# Results for band gap and maximum atomic spin moment of crystals that contain sodium

The following table gives the calculated band gap and maximum atomic spin moment of 6 crystals that contain sodium. The calculations were carried out with optB88-vdW in SIESTA.

| crystal | band gap (eV) | max. spin moment of an atom (μB) |
|---|---|---|
| NaNiCuS2 (P3m1) | 0.000 | 0.65 |
| NaTiS2 (R-3m) | 0.000 | 0.67 |
| NaCoCuS2 (P3m1) | 0.000 | 1.85 |
| NaMn2InS4 (I-42m) | 1.395 | 4.13 |
| NaMn2InTe4 (I-42m) | 1.049 | 4.25 |
| NaMn2InSe4 (I-42m) | 1.413 | 4.26 |

As a rule, though not without exceptions, the crystals with the larger band gaps are also those with the larger maximum atomic spin moments. The tendency does not hold for NaMn2InS4 and NaMn2InTe4. Here NaMn2InS4 has the larger band gap (1.395 eV, against 1.049 eV for NaMn2InTe4), but its maximum atomic spin moment, 4.13 μB, is smaller than the 4.25 μB found for NaMn2InTe4.